Below are substitution energy and change in volume per atom of 14 point defects in crystals that contain zinc, all computed with PBE using VASP 6.6.1.

| crystal | crystal structure | defect | substitution energy (eV) | change in volume (%) |
|---|---|---|---|---|
| ZnCd2S3 | P3m1 | Mg-doped, cell of 24 atoms | -1.610 | -1.1 |
| MgZnO2 | Pmn2_1 | Li-doped, cell of 32 atoms | 0.830 | -0.9 |
| LiZn | Fd-3m | Ga-doped, cell of 32 atoms | -0.340 | 0.2 |
| SrZn2Sb2 | P-3m1 | Au-doped, cell of 30 atoms | 0.145 | 0.5 |
| CaZn2Sb2 | P-3m1 | Ga-doped, cell of 30 atoms | 0.512 | 0.7 |
| ZnAg2 | I4/mmm | Au-doped, cell of 27 atoms | -0.134 | 1.0 |
| ZnCu2O4 | I4_1/amd | Cd-doped, cell of 28 atoms | 0.356 | 1.4 |
| ZnCd2Te3 | P3m1 | Ga-doped, cell of 24 atoms | 0.742 | 1.7 |
| Zn4SeS3 | Amm2 | Cl-doped, cell of 32 atoms | 1.188 | 1.8 |
| Na2ZnGeO4 | C2/m | Ga-doped, cell of 32 atoms | 0.288 | 1.9 |
| ZnCdSnO4 | Pmma | Bi-doped, cell of 28 atoms | 2.095 | 2.1 |
| Zn5CdO6 | P3m1 | S-doped, cell of 48 atoms | 1.915 | 2.2 |
| Zn3Cd2O5 | Cm | Cl-doped, cell of 30 atoms | 1.092 | 3.9 |
| ZnSnAs2 | P-4m2 | Bi-doped, cell of 32 atoms | 1.800 | 4.2 |

Crystals whose substitution energy is higher tend to have a larger change in volume per atom as well. This does not hold for Li-doped MgZnO2 and Au-doped ZnAg2. Although Li-doped MgZnO2 has the higher substitution energy (0.830 eV against -0.134 eV), its change in volume per atom of -0.9 % is smaller than the 1.0 % of Au-doped ZnAg2.

Likewise, Ga-doped CaZn2Sb2 has a higher substitution energy than Ga-doped Na2ZnGeO4 (0.512 eV versus 0.288 eV) but a smaller change in volume per atom (0.7 % versus 1.9 %). Values of change in volume per atom run from -1.1 % (Mg-doped ZnCd2S3) up to 4.2 % (Bi-doped ZnSnAs2). The energies given are for neutral defects and for exchange of atoms with the pure elements.